## Crystals of space group Amm2 that contain oxygen: density and band gap

The table holds 10 crystals of space group Amm2 that contain oxygen. It lists their density and band gap. GPAW was used to compute these with PBEsol.

| crystal | density (g/cm³) | band gap (eV) |
|---|---|---|
| NbWO5 | 6.3 | 0.000 |
| Zn3CdO4 | 5.8 | 0.267 |
| BaSiO3 | 5.4 | 3.031 |
| ZrTi3O8 | 4.7 | 2.789 |
| Cu2SeSO8 | 4.4 | 0.000 |
| GeSiO3 | 4.3 | 2.742 |
| KInCu2O4 | 5.6 | 0.000 |
| ZrHfTi2O8 | 6.6 | 2.381 |
| GeSnO3 | 6.0 | 1.318 |
| RbKAu2O4 | 5.9 | 1.374 |

There is no clear trend of the density with the band gap in this table. Whether each of these crystals can be made remains open. Such calculations do not answer it. Some exist only on paper.